**Calculated mean nearest-neighbour distance, surface energy and work function of films that contain tin**

For 11 films that contain tin, the mean nearest-neighbour distance, surface energy and work function come from calculations with PBEsol in VASP. The table collects them.

```json
[
  {"crystal": "GeSnSb2(110)", "crystal structure": "I-42d", "film": "8.6 Å", "mean nearest-neighbour distance (Å)": 2.834, "surface energy (J/m²)": 0.4, "work function (eV)": 4.3},
  {"crystal": "SnSe(110)", "crystal structure": "rock salt", "film": "18.9 Å", "mean nearest-neighbour distance (Å)": 2.865, "surface energy (J/m²)": 0.4, "work function (eV)": 4.2},
  {"crystal": "CdAuSn8(010)", "crystal structure": "C222", "film": "5.9 Å", "mean nearest-neighbour distance (Å)": 2.823, "surface energy (J/m²)": 0.5, "work function (eV)": 3.9},
  {"crystal": "HfSnSe4(001)", "crystal structure": "I4_1/a", "film": "13.7 Å", "mean nearest-neighbour distance (Å)": 2.622, "surface energy (J/m²)": 0.5, "work function (eV)": 5.7},
  {"crystal": "InAgSn(11-20)", "crystal structure": "P3m1", "film": "5.2 Å", "mean nearest-neighbour distance (Å)": 2.820, "surface energy (J/m²)": 0.6, "work function (eV)": 4.2},
  {"crystal": "Si2Ge2SnC(100)", "crystal structure": "Imm2", "film": "5.4 Å", "mean nearest-neighbour distance (Å)": 2.169, "surface energy (J/m²)": 0.8, "work function (eV)": 4.7},
  {"crystal": "InPtSn(010)", "crystal structure": "Pmmn", "film": "4.5 Å", "mean nearest-neighbour distance (Å)": 2.700, "surface energy (J/m²)": 0.9, "work function (eV)": 4.4},
  {"crystal": "Ag2PdSn(100)", "crystal structure": "Pmn2_1", "film": "9.4 Å", "mean nearest-neighbour distance (Å)": 2.793, "surface energy (J/m²)": 0.9, "work function (eV)": 4.6},
  {"crystal": "Cu3Sn(100)", "crystal structure": "Pmmn", "film": "4.3 Å", "mean nearest-neighbour distance (Å)": 2.584, "surface energy (J/m²)": 1.1, "work function (eV)": 4.6},
  {"crystal": "PtSn(11-20)", "crystal structure": "NiAs type", "film": "6.2 Å", "mean nearest-neighbour distance (Å)": 2.674, "surface energy (J/m²)": 1.2, "work function (eV)": 4.7},
  {"crystal": "NbCoSn(110)", "crystal structure": "half-Heusler", "film": "10.4 Å", "mean nearest-neighbour distance (Å)": 2.471, "surface energy (J/m²)": 2.4, "work function (eV)": 4.4}
]
```

In general, a larger mean nearest-neighbour distance goes with a smaller work function. An exception to the trend: PtSn(11-20) has a larger mean nearest-neighbour distance than NbCoSn(110) (2.674 Å against 2.471 Å), but a larger work function (4.7 eV against 4.4 eV). HfSnSe4(001) has the largest work function in the table, 5.7 eV. CdAuSn8(010) has the smallest, 3.9 eV.